For 9 elemental crystals, I give the density and volume per atom below. These are calculated values, obtained with PET-OMAD-S as implemented in UPET.

| crystal | density (g/cm³) | volume per atom (Å³) |
|---|---|---|
| K (P6_3/mmc) | 0.91 | 71.0 |
| Sn (Pm-3m) | 7.09 | 27.8 |
| Ir (I4/mmm) | 22.06 | 14.5 |
| Ga (R-3m) | 5.41 | 21.4 |
| Pt (I4/mmm) | 21.36 | 15.2 |
| Mg (R-3m) | 1.80 | 22.4 |
| W (hcp) | 18.97 | 16.1 |
| Mg (I4/mmm) | 1.80 | 22.4 |
| Ag (R-3m) | 10.77 | 16.6 |

The volume per atom is largest for K and smallest for Ir, at 71.0 Å³ and 14.5 Å³ respectively. The volume per atom and the density tend to move in opposite directions in this table. I note an exception in Sn and Mg (R-3m). The volume per atom is 27.8 Å³ for Sn and 22.4 Å³ for Mg (R-3m), and the density is 7.09 g/cm³ and 1.80 g/cm³, so the density of Sn is higher. I find Sn denser than Mg (R-3m) even though its atoms take up more room. Its atoms are heavier on average (119 u versus 24 u), and since density is mass per volume, that is what makes the difference.